The rows hold 13 crystals of four elements. Their band gap and effective electron mass are calculated values, obtained with LDA in ABINIT. Before these calculations, each structure was relaxed with PBEsol. Mean atomic mass comes from the formula alone, not from the calculations. LDA usually gives band gaps below the measured values.

| crystal | mean atomic mass (u) | band gap (eV) | electron mass (mₑ) |
|---|---|---|---|
| RbKIBr (P4/mmm) | 82.84 | 3.751 | 0.334 |
| BaCaHf2O6 (Pm) | 63.04 | 3.416 | 0.545 |
| CsRbSnCl6 (F-43m) | 61.09 | 2.333 | 0.485 |
| ScAl2InN4 (Pm) | 33.72 | 2.241 | 0.267 |
| Na3Sc2InS6 (C2/m) | 38.84 | 1.514 | 0.635 |
| MgZnSeS (P3m1) | 50.18 | 1.512 | 0.163 |
| Ba2BiAsO6 (Fm-3m) | 65.46 | 1.503 | 0.300 |
| Y2Tl2TeS3 (Cm) | 101.29 | 1.319 | 1.136 |
| KAg2PS4 (I-42m) | 51.76 | 1.067 | 0.221 |
| Y2Tl2Te3S (Cm) | 125.18 | 0.775 | 0.741 |
| K4ZnAsP (R3m) | 46.81 | 0.740 | 0.240 |
| Ti4NiPt3Ge4 (P-43m) | 93.83 | 0.734 | 1.252 |
| Ti4Ni3PtGe4 (P-43m) | 71.10 | 0.330 | 0.786 |

The effective electron mass ranges from 0.163 mₑ for MgZnSeS to 1.252 mₑ for Ti4NiPt3Ge4. Where the mean atomic mass is higher, the effective electron mass is mostly larger too. Compare Ba2BiAsO6 with Na3Sc2InS6. The mean atomic mass is 65.46 u for Ba2BiAsO6 and 38.84 u for Na3Sc2InS6. The effective electron mass is 0.300 mₑ and 0.635 mₑ. So Ba2BiAsO6 has the higher mean atomic mass and yet the smaller effective electron mass. Split the table. The 3 crystals that contain potassium average 0.265 mₑ in effective electron mass, the remaining ones 0.631 mₑ.